### Distance to the site's neighbours and change in volume per atom of point defects in crystals that contain aluminium

The values in the following table, the distance to the site's neighbours and change in volume per atom of 11 point defects in crystals that contain aluminium, were obtained from HSE06 calculations in the unnamed plane-wave code.

| crystal | crystal structure | defect | mean distance to neighbours (Å) | change in volume (%) |
|---|---|---|---|---|
| Zr2Al4C5 | R-3m | N-doped, cell of 33 atoms | 2.0480 | -1.0 |
| AlP | zinc blende | B-doped, cell of 54 atoms | 2.0828 | -1.8 |
| Al3AsN2 | I-4m2 | 20% Se, −0.75% biaxial strain in the (001) plane | 2.3931 | 1.0 |
| AlB2 | P6/mmm | Ge-doped, cell of 24 atoms | 2.4527 | 2.8 |
| Al2Pd | antifluorite | 25% Pt | 2.5489 | -0.2 |
| AlNi | CsCl type | In-doped, cell of 32 atoms | 2.6749 | 3.7 |
| Al2Cu | I4/mcm | 6.25% Cd | 2.6992 | 2.0 |
| AlRu | CsCl type | Cd-doped, cell of 32 atoms | 2.7386 | 1.6 |
| TaNb3Al12 | P2/m | Ni-doped, cell of 32 atoms | 2.7926 | -0.2 |
| Al | fcc | 6.25% Ta | 2.8365 | -0.4 |
| Al2Ru | I4/mmm | Cd-doped, cell of 48 atoms | 2.8390 | 1.0 |

In this table, the change in volume per atom and the distance to the site's neighbours show no clear relation to each other. Of the crystals in the table, Cd-doped Al2Ru has the largest distance to the site's neighbours, at 2.8390 Å, while N-doped Zr2Al4C5 has the smallest, at 2.0480 Å.